**The surface energy and work function of films that contain zinc**

Here we report calculated surface energy and work function for 15 films that contain zinc. All values come from PBEsol calculations run in the unnamed plane-wave code.

| crystal | crystal structure | film | surface energy (J/m²) | work function (eV) |
|---|---|---|---|---|
| ZnCdO2(010) | Pmn2_1 | 12.2 Å | 2.1 | 5.6 |
| EuZn2P2(11-20) | P-3m1 | 6.0 Å | 0.9 | 3.5 |
| Zn5Au(10-10) | P-62m | 8.2 Å | 1.1 | 4.0 |
| Zn2Al7(10-10) | P-31m | 8.5 Å | 1.0 | 3.9 |
| SrZnAu5(100) | I-4m2 | 3.6 Å | 1.1 | 4.9 |
| LaMg2Zn2(100) | I4/mmm | 4.3 Å | 1.0 | 3.5 |
| MgZn2N2(11-20) | P-3m1 | 5.0 Å | 1.9 | 4.9 |
| ZnSiSb2(11-20) | R3m | 8.5 Å | 0.5 | 4.6 |
| ZnP2(010) | Pna2_1 | 10.2 Å | 1.2 | 4.8 |
| Sr3Zn4Sb4(110) | Immm | 13.1 Å | 0.4 | 3.1 |
| Zn2NiPt(110) | Pmmm | 10.7 Å | 1.6 | 5.0 |
| ZnSnSbAs(11-20) | R3m | 6.4 Å | 0.6 | 4.9 |
| MgZnO2(100) | Cmmm | 3.9 Å | 3.0 | 5.5 |
| Zn2NiCu(110) | Pmmm | 8.3 Å | 1.5 | 4.8 |
| Mg3Zn2O5(100) | C2/m | 12.9 Å | 2.7 | 5.1 |

- At the top end of the work function values sits ZnCdO2(010) with 5.6 eV. At the bottom end is Sr3Zn4Sb4(110) with 3.1 eV.
- Broadly, where the surface energy is higher, the work function is larger too.
- Compare Zn5Au(10-10) and ZnSnSbAs(11-20). Zn5Au(10-10) has the higher surface energy, 1.1 J/m² against 0.6 J/m², yet the work function of Zn5Au(10-10), at 4.0 eV, is smaller than the 4.9 eV of ZnSnSbAs(11-20).
- Another case runs against the tendency as well. Although the surface energy of LaMg2Zn2(100) (1.0 J/m²) is higher than that of ZnSiSb2(11-20) (0.5 J/m²), the work function of LaMg2Zn2(100) is smaller than that of ZnSiSb2(11-20), with 3.5 eV against 4.6 eV.